Here are minimum direct gap, ionisation energy and electron affinity for 8 films with (100) faces. Every value was calculated with HSE06@PBE, using GPAW. For the structures themselves, a prior relaxation with PBEsol was used.

```
crystal,crystal structure,film,minimum direct gap (eV),ionisation energy (eV),electron affinity (eV)
HfO2(100),P4_2/nmc,14.2 Å,5.6,6.9,1.3
Ga5SbAs4(100),Imm2,8.2 Å,1.5,5.2,3.7
Cd2HgSe2S(100),Imm2,6.4 Å,2.0,6.1,4.1
RbGeCl3(100),P2_1/m,16.4 Å,4.7,6.5,1.8
NaN3(100),C2/m,8.9 Å,5.5,6.3,0.9
Mg3H2Cl2F2(100),–,"7 Å, F at the surface",6.0,7.6,1.6
SiGeN2O(100),P2_1,9.6 Å,4.5,7.7,3.3
SnPb3Te2Se2(100),C2/m,21.6 Å,0.5,4.1,3.6
```

Mg3H2Cl2F2(100) has the largest minimum direct gap here (6.0 eV), and SnPb3Te2Se2(100) the smallest (0.5 eV). In general, a larger electron affinity goes with a smaller minimum direct gap in this table. Cd2HgSe2S(100) goes against this: its electron affinity is larger than that of SnPb3Te2Se2(100) (4.1 eV against 3.6 eV), yet its minimum direct gap is larger, 2.0 eV against 0.5 eV.